## Calculated net spin moments per atom of crystals that contain tungsten

Using PBEsol as implemented in SIESTA, the net spin moments per atom were computed for 15 crystals that contain tungsten. The table summarizes these values. The mean atomic mass is not a result of the calculations. It follows directly from the chemical formula.

```
crystal,mean atomic mass (u),net moment per atom (μB)
HfTi2WO8 (Pmmm),48.84,0.07
Nb2Co7WMo3 (R3m),82.31,0.12
Co7W3Mo3 (R3m),96.30,0.13
NbCo4W (F-43m),85.41,0.17
Nb2VWO8 (Cmm2),45.72,0.19
NaCrWS4 (P2/m),55.30,0.24
TiAl3Co3W (P-4m2),61.18,0.27
Ba2CoWO6 (Fm-3m),61.34,0.30
Sr2CoWO6 (Fm-3m),51.40,0.30
MnWMoB2 (Cmmm),71.27,0.40
Ba2FeWO6 (Fm-3m),61.03,0.40
HfFe2W (P4/mmm),118.50,0.47
VCrWO6 (P-42_1m),42.53,0.54
Nb2Cr3WN6 (Cmmm),50.81,0.57
FeWO4 (P2/c),50.61,0.67
```

The largest net spin moment per atom in the table belongs to FeWO4 (0.67 μB), while HfTi2WO8 has the smallest (0.07 μB). In this table, the mean atomic mass and the net spin moment per atom show no clear relation to each other. Little separates Sr2CoWO6 and Nb2Cr3WN6 in mean atomic mass (51.40 u and 50.81 u), but their net spin moment per atom clearly differs, at 0.30 μB and 0.57 μB respectively.